For this exercise we took 6 crystals with the bcc structure and calculated their lattice parameter a and shear modulus with WC, using SIESTA. The results are in the table.

| crystal | a (Å) | shear modulus (GPa) |
|---|---|---|
| Sr | 4.613 | 9.4 |
| Na | 4.177 | 3.7 |
| Ta | 3.284 | 69.2 |
| W | 3.163 | 158.4 |
| Mo | 3.142 | 126.7 |
| Fe | 2.803 | 93.2 |

The highest shear modulus in the table belonged to W, with 158.4 GPa, and the lowest to Na, with 3.7 GPa. As a rule, a larger lattice parameter a went along with a lower shear modulus in this table. The rule was a tendency, and it had exceptions. Not all crystals followed this. Compared with Fe, W had a larger lattice parameter a, 3.163 Å against 2.803 Å, and still a higher shear modulus, 158.4 GPa against 93.2 GPa.